Given: the c-axis Drude plasma energy and elastic constant C13 of 16 crystals of space group P-6m2, as calculated with PBEsol in VASP.

```
crystal,c-axis Drude plasma energy (eV),C13 (GPa)
TiMoN2,1.40,147
BaCdPt,2.81,31
NbVN2,3.38,152
SrGeSn,3.65,14
NbW2CN2,4.48,203
InPd2Sb,4.56,96
NiPtRu2,5.08,207
CuRu3,5.25,159
CuRh3,5.32,160
ZrTiN2,5.90,132
NiRu5,5.95,182
Mo2AsP,5.96,164
GaAg2Au,6.77,93
InCu2Sn,6.90,65
In2CuAg,7.60,65
Zn3Pt,8.00,100
```

The highest c-axis Drude plasma energy belongs to Zn3Pt, at 8.00 eV, and the lowest c-axis Drude plasma energy to TiMoN2, at 1.40 eV. The c-axis Drude plasma energy gives no clear guide to the elastic constant C13 here. Split the table: 4 crystals contain nitrogen, with a mean c-axis Drude plasma energy of 3.79 eV. The others average 5.65 eV. With almost equal c-axis Drude plasma energy, 4.48 eV for NbW2CN2 and 4.56 eV for InPd2Sb, the two still differ clearly in elastic constant C13, 203 GPa against 96 GPa.